### Density, volume per atom and band gap for crystals of space group P-43m

We calculated the density, volume per atom and band gap of 9 crystals of space group P-43m. The method was PBE, and the program was SIESTA. The results are in the table. No calculation was needed for the mean atomic mass. The formula fixed it.

```
crystal	density (g/cm³)	mean atomic mass (u)	volume per atom (Å³)	band gap (eV)
AlIn3Sb4	5.1	107.31	35.214	0.0
W3SiC4	10.4	78.46	12.522	0.0
Ti4GeC3	4.0	37.52	15.507	0.0
Si7C	2.4	26.08	17.773	0.0
Al3GaBi4	6.0	123.32	33.887	0.0
Sn7C	5.6	105.37	31.388	0.0
Si7Sn	2.9	39.41	22.450	0.2
Cd4TeS3	4.9	84.18	28.562	0.8
Mg4Te3Se	3.5	69.87	33.009	2.2
```

We saw a tendency in the table. Where the volume per atom was larger, the mean atomic mass was mostly higher too. Compare Si7C with W3SiC4. The volume per atom of Si7C was 17.773 Å³, that of W3SiC4 was 12.522 Å³. The mean atomic mass came to 26.08 u and 78.46 u. So the mean atomic mass of Si7C was lower, against the tendency.

The mean volume per atom was 17.582 Å³ for the 3 crystals that contain silicon. It was 29.595 Å³ for all other crystals. The volume per atom was largest for AlIn3Sb4 (35.214 Å³) and smallest for W3SiC4 (12.522 Å³). Calculated with PBE, band gaps are usually too small compared with measurement. Measured volumes are usually slightly smaller than those from PBE. Densities from PBE are accordingly slightly low.